For each of 11 crystals that contain phosphorus, the effective electron mass and volume per atom given in the table were obtained from PBEsol calculations carried out with VASP.

```
crystal	structure	electron mass (mₑ)	volume per atom (Å³)
Ga5InAs5P	P1	0.027	23.1
AlGa2InSb2AsP	Cm	0.043	26.2
AlGa4InAs3P3	P1	0.085	22.2
Al3AsPN	Imm2	0.155	17.0
Al2Ga4P3N3	C222	0.161	15.0
Al4P3N	P-43m	0.215	17.4
NaCaP	P-62m	0.257	22.2
K8ZnHgAs2P2	Pm	0.262	35.3
PbPTe3	P2_1/c	0.318	30.3
Al8Ga2SbAs5P4	C2	0.333	22.4
B3AsP2	Cm	0.344	12.2
```

No clear relation between effective electron mass and volume per atom is apparent in this table. For NaCaP the effective electron mass is 0.257 mₑ, for K8ZnHgAs2P2 it is 0.262 mₑ, practically the same. Their volume per atom, however, is 22.2 Å³ and 35.3 Å³ respectively. Of the crystals in the table, 3 contain nitrogen. Their volume per atom averages 16.5 Å³, against 24.2 Å³ for the others. The largest volume per atom in the table belongs to K8ZnHgAs2P2, with 35.3 Å³. At the other end of the range lies B3AsP2, with 12.2 Å³.